# Crystals of space group Pm-3m: maximum atomic spin moment and lattice parameter a

Calculations with LDA in GPAW 26.7.0 provide the maximum atomic spin moment and lattice parameter a of the 10 crystals of space group Pm-3m shown in the table below.

| crystal | max. spin moment of an atom (μB) | a (Å) |
|---|---|---|
| AlFe3H | 1.85 | 3.5915 |
| Fe3RhN | 1.81 | 3.7096 |
| Mn3InC | 1.30 | 3.8202 |
| Mn3GaC | 1.19 | 3.7282 |
| Mn3GaN | 0.89 | 3.6949 |
| GaCo3N | 0.59 | 3.6660 |
| CeB6 | 0.51 | 4.0583 |
| TiIn3N4 | 0.43 | 4.5251 |
| LaCo3B | 0.27 | 3.9472 |
| CeIr3B | 0.05 | 4.1897 |

A larger lattice parameter a is, for the most part, accompanied by a smaller maximum atomic spin moment. Mn3InC departs from this trend. Its lattice parameter a is larger than that of GaCo3N (3.8202 Å against 3.6660 Å), yet its maximum atomic spin moment is larger (1.30 μB against 0.59 μB).

Of the crystals listed, AlFe3H has the largest maximum atomic spin moment, at 1.85 μB, and CeIr3B the smallest maximum atomic spin moment, at 0.05 μB. A similar lattice parameter a does not guarantee a similar maximum atomic spin moment: Fe3RhN and Mn3GaN, at 3.7096 Å and 3.6949 Å, have a maximum atomic spin moment of 1.81 μB and 0.89 μB respectively. Separating out the 3 crystals that contain boron gives a mean maximum atomic spin moment of 0.28 μB for this group and 1.15 μB for the others.